For 11 crystals of four elements we computed the shear modulus, mean nearest-neighbour distance and bulk modulus at the HISS level in the unnamed code. The results are given in the following table.

| crystal | structure | shear modulus (GPa) | mean nearest-neighbour distance (Å) | bulk modulus (GPa) |
|---|---|---|---|---|
| Zn2AlAgTe4 | I-42m | 23 | 2.65 | 50.3 |
| Ca6SiGeO2 | P4/mmm | 58 | 2.54 | 66.0 |
| Ti4NiPt3Ge4 | P-43m | 82 | 2.48 | 180.7 |
| TiMnIrGe | F-43m | 152 | 2.57 | 252.6 |
| GdYSc2O6 | Pmn2_1 | 95 | 2.11 | 186.0 |
| Ti2SiGeO8 | I-4m2 | 90 | 1.71 | 266.0 |
| Zn2AlAuTe4 | I-42m | 25 | 2.64 | 55.0 |
| MgCu2SiSe4 | I-42m | 27 | 2.35 | 64.6 |
| Al3BAs2P2 | Fmm2 | 65 | 2.17 | 102.3 |
| HfZn2SiO6 | R3 | 119 | 1.85 | 239.5 |
| Ti2NiPtGe2 | P-4m2 | 86 | 2.46 | 178.0 |

The shear modulus is highest for TiMnIrGe (152 GPa) and lowest for Zn2AlAgTe4 (23 GPa). There is a tendency for a higher bulk modulus to come with a higher shear modulus, with some exceptions. The trend does not hold for Ti2SiGeO8 and HfZn2SiO6. The bulk modulus is 266.0 GPa for Ti2SiGeO8 and 239.5 GPa for HfZn2SiO6, while the shear modulus is 90 GPa for Ti2SiGeO8, which is lower than the 119 GPa of HfZn2SiO6.